Computed volume per atom and density across crystals that contain arsenic

We calculated the volume per atom and density for 16 crystals that contain arsenic using PBEsol in VASP 6.6.1, and the results are gathered in the table. The mean atomic mass column is derived from the formula and is not a computed property.

| crystal | mean atomic mass (u) | volume per atom (Å³) | density (g/cm³) |
|---|---|---|---|
| GaInSbAs (P3m1) | 95 | 28.407 | 5.57 |
| WAsO4 (I4_1/a) | 54 | 11.109 | 8.04 |
| Al2InSb2As (P3m1) | 81 | 28.897 | 4.67 |
| Al4GaSb2As3 (R3m) | 65 | 25.377 | 4.23 |
| B4SbAsP2 (Cm) | 38 | 13.573 | 4.62 |
| Al4In4AsN7 (P3m1) | 46 | 14.205 | 5.41 |
| V2Ga3As3 (R32) | 67 | 16.035 | 6.94 |
| In4Sb3As (P-4m2) | 112 | 32.974 | 5.66 |
| AlInB10As12 (Cm) | 48 | 15.376 | 5.17 |
| Mo2AsC (Pmm2) | 70 | 13.043 | 8.87 |
| Al2In3As4P (Cm) | 73 | 25.319 | 4.78 |
| AlGaAsP (P-4m2) | 51 | 21.501 | 3.91 |
| Ga2In2As3N (Fmm2) | 76 | 21.687 | 5.82 |
| Al4BSbAs4 (Imm2) | 54 | 21.925 | 4.09 |
| Al3SbAs2 (Cm) | 59 | 24.914 | 3.92 |
| Al3BAs4 (Amm2) | 49 | 20.509 | 3.96 |

The volume per atom spans a range from 11.109 Å³ for WAsO4 up to 32.974 Å³ for In4Sb3As, which mark the smallest and largest values in the set. There is a general tendency for a larger volume per atom to go with a higher mean atomic mass. Do not expect it to hold for every pair. The trend does not hold for AlGaAsP compared with Mo2AsC. Although AlGaAsP has the larger volume per atom, 21.501 Å³ against 13.043 Å³, its mean atomic mass of 51 u is lower than the 70 u of Mo2AsC. Among these crystals, 7 contain antimony. Their mean volume per atom is 25.152 Å³, while the rest have a mean volume per atom of 17.643 Å³.